# Calculated maximum gap near the Fermi level and maximum atomic spin moment of point defects in crystals that contain potassium

Listed below are the maximum gap near the Fermi level and maximum atomic spin moment of 7 point defects in crystals that contain potassium, as calculated with LAK using VASP 6.6.1. The geometries were not relaxed in these calculations but had been optimized earlier with PBE.

| crystal | crystal structure | defect | max. gap near the Fermi level (eV) | max. spin moment of an atom (μB) |
|---|---|---|---|---|
| KAuCl4 | P2_1/c | Pt-doped, cell of 24 atoms | 0.99 | 0.6 |
| K2Te | Immm | Bi-doped, +1% biaxial strain in the (110) plane, cell of 24 atoms | 0.68 | 0.5 |
| KLiTa2O6 | Pmm2 | Ta vacancy, cell of 29 atoms | 2.10 | 0.5 |
| KNaTiF6 | F-43m | Ba-doped, cell of 36 atoms | 5.37 | 0.2 |
| KBiS2 | R-3m | Bi vacancy, cell of 27 atoms | 2.21 | 0.1 |
| K2HCl | R-3m | K vacancy, cell of 27 atoms | 4.16 | 0.1 |
| KNaSb2O6 | R3 | Na vacancy, cell of 39 atoms | 3.23 | 0.1 |

The maximum gap near the Fermi level is largest for Ba-doped KNaTiF6 (5.37 eV) and smallest for Bi-doped K2Te (0.68 eV). Where the maximum gap near the Fermi level is larger, the maximum atomic spin moment is mostly smaller. Counter to this tendency, the maximum atomic spin moment of Ba-doped KNaTiF6 (0.2 μB) is larger than that of the Bi vacancy in KBiS2 (0.1 μB), even though the maximum gap near the Fermi level of Ba-doped KNaTiF6 is larger (5.37 eV vs 2.21 eV).